### Computed change in volume per atom and density of states near the Fermi level for point defects in crystals that contain indium

For this table we took 7 point defects in crystals that contain indium and ran r2SCAN+D3(BJ) calculations in the unnamed plane-wave code to get their change in volume per atom and density of states near the Fermi level.

```
crystal	crystal structure	defect	change in volume (%)	DOS within 0.4 eV of the Fermi level (states/eV per atom)
Ti3In	P6_3/mmc	Ga-doped, cell of 24 atoms	-1.612	1.07
In2Ag	I4/mcm	Cu-doped, cell of 24 atoms	-1.576	0.35
In3Te4	R-3m	Ga-doped, cell of 28 atoms	-1.089	0.21
Nb3In	Pm-3n	Al-doped, cell of 32 atoms	-0.773	1.21
In3Se4	R-3m	P-doped, cell of 28 atoms	-0.267	0.13
InHg	R-3m	Sn-doped, +2.4% biaxial strain in the (0001) plane, cell of 32 atoms	-0.208	0.41
Ti2In5	P4/mbm	25% Zr	2.699	0.60
```

Knowing the density of states near the Fermi level of a crystal in this set told us little about its change in volume per atom. Of all the crystals, Al-doped Nb3In had the highest density of states near the Fermi level, 1.21 states/eV per atom, and P-doped In3Se4 had the lowest density of states near the Fermi level, 0.13 states/eV per atom.